This table gathers calculated maximum atomic spin moment and band gap for 11 crystals that contain fluorine. The calculations were done in GPAW with r2SCAN. The crystal structures had been relaxed with PBE before these calculations. Note for the mean atomic mass: it comes from the formula alone, not from the calculations.

```json
[
  {"crystal": "ZrNiF6 (Fm-3m)", "max. spin moment of an atom (μB)": 1.810, "band gap (eV)": 3.322, "mean atomic mass (u)": 33.0},
  {"crystal": "FeF3 (R-3c)", "max. spin moment of an atom (μB)": 4.199, "band gap (eV)": 3.089, "mean atomic mass (u)": 28.2},
  {"crystal": "K6CrIrF12 (R-3m)", "max. spin moment of an atom (μB)": 2.746, "band gap (eV)": 2.952, "mean atomic mass (u)": 35.3},
  {"crystal": "K2NaFeF6 (Fm-3m)", "max. spin moment of an atom (μB)": 4.236, "band gap (eV)": 2.854, "mean atomic mass (u)": 27.1},
  {"crystal": "NiF2 (rutile)", "max. spin moment of an atom (μB)": 1.799, "band gap (eV)": 2.839, "mean atomic mass (u)": 32.2},
  {"crystal": "ZnCo3F8 (P2/m)", "max. spin moment of an atom (μB)": 2.705, "band gap (eV)": 1.843, "mean atomic mass (u)": 32.8},
  {"crystal": "AlGaFe2F10 (C2/m)", "max. spin moment of an atom (μB)": 3.622, "band gap (eV)": 1.542, "mean atomic mass (u)": 28.5},
  {"crystal": "CoF2 (rutile)", "max. spin moment of an atom (μB)": 2.703, "band gap (eV)": 1.530, "mean atomic mass (u)": 32.3},
  {"crystal": "FeF2 (rutile)", "max. spin moment of an atom (μB)": 3.629, "band gap (eV)": 1.036, "mean atomic mass (u)": 31.3},
  {"crystal": "CuF2 (P2_1/c)", "max. spin moment of an atom (μB)": 0.789, "band gap (eV)": 0.584, "mean atomic mass (u)": 33.8},
  {"crystal": "CsRbVF6 (F-43m)", "max. spin moment of an atom (μB)": 0.997, "band gap (eV)": 0.000, "mean atomic mass (u)": 42.6}
]
```

On the whole, the mean atomic mass goes down as the maximum atomic spin moment goes up: where the maximum atomic spin moment is larger, the mean atomic mass tends to be lower. Not every pair fits. K6CrIrF12 has a maximum atomic spin moment of 2.746 μB and NiF2 one of 1.799 μB, so the maximum atomic spin moment of K6CrIrF12 is larger, but the mean atomic mass of K6CrIrF12 is higher: 35.3 u, compared with 32.2 u for NiF2. The mean maximum atomic spin moment is 3.921 μB for the 4 crystals that contain iron and 1.936 μB for those that do not. The maximum atomic spin moment spans from 0.789 μB for CuF2 to 4.236 μB for K2NaFeF6.